The density and volume per atom given here for 18 elemental crystals are computed values. They come from AM05 calculations carried out with VASP 6.6.1.

| crystal | structure | density (g/cm³) | volume per atom (Å³) |
|---|---|---|---|
| K | bcc | 0.88 | 74.05 |
| Be | P4/mmm | 1.41 | 10.62 |
| Mg | bcc | 1.80 | 22.47 |
| Si | hcp | 3.41 | 13.69 |
| C | diamond | 3.56 | 5.60 |
| C | P6_3/mmc | 3.56 | 5.60 |
| As | Pm-3m | 6.42 | 19.38 |
| La | hcp | 6.48 | 35.59 |
| Zr | hcp | 6.72 | 22.53 |
| Zr | bcc | 6.95 | 21.80 |
| Sn | bcc | 7.61 | 25.89 |
| Lu | bcc | 10.24 | 28.38 |
| Mo | bcc | 10.43 | 15.27 |
| Ag | fcc | 10.80 | 16.59 |
| Bi | bcc | 11.59 | 29.94 |
| Tc | hcp | 11.60 | 13.89 |
| W | fcc | 19.15 | 15.94 |
| Os | hcp | 22.87 | 13.81 |

The density of Os is the highest in this set, at 22.87 g/cm³. At the other end, K has a density of 0.88 g/cm³. Within this set, the volume per atom does not follow the density in any evident way. The density of a crystal follows from two quantities. These are the mean atomic mass and the volume per atom. Their ratio, in u per Å³, is converted to g/cm³ by a factor of 1.6605.